This table gives minimum direct gaps for 9 crystals that contain barium. None of these values are measured. They come from PBE+D3(BJ) calculations carried out in GPAW. Structural relaxation was done beforehand with PBEsol. Keep in mind that the mean atomic mass is taken from the formula and is not an outcome of the calculations.

| crystal | structure | mean atomic mass (u) | minimum direct gap (eV) |
|---|---|---|---|
| BaCa3O4 | C2/m | 40 | 3.093 |
| BaSb2O6 | P-31m | 53 | 3.281 |
| Ba4As2O | I4/mmm | 102 | 0.611 |
| BaGa2As2 | P2_1/c | 85 | 1.319 |
| BaCa2F6 | P-3m1 | 37 | 6.862 |
| Ba2ZnSb2 | Ibam | 117 | 0.458 |
| BaTe | rock salt | 132 | 1.886 |
| BaCl2 | Pnma | 69 | 5.027 |
| BaAg2S2 | P-3m1 | 83 | 0.915 |

The mean atomic mass and the minimum direct gap tend to move in opposite directions here: a higher mean atomic mass usually comes with a smaller minimum direct gap. The trend does not hold for BaTe and Ba4As2O. The mean atomic mass is 132 u for BaTe and 102 u for Ba4As2O, while the minimum direct gap is 1.886 eV and 0.611 eV respectively, so the minimum direct gap of BaTe is larger. Of all the crystals listed, BaCa2F6 has the largest minimum direct gap, at 6.862 eV. The smallest value belongs to Ba2ZnSb2, at 0.458 eV.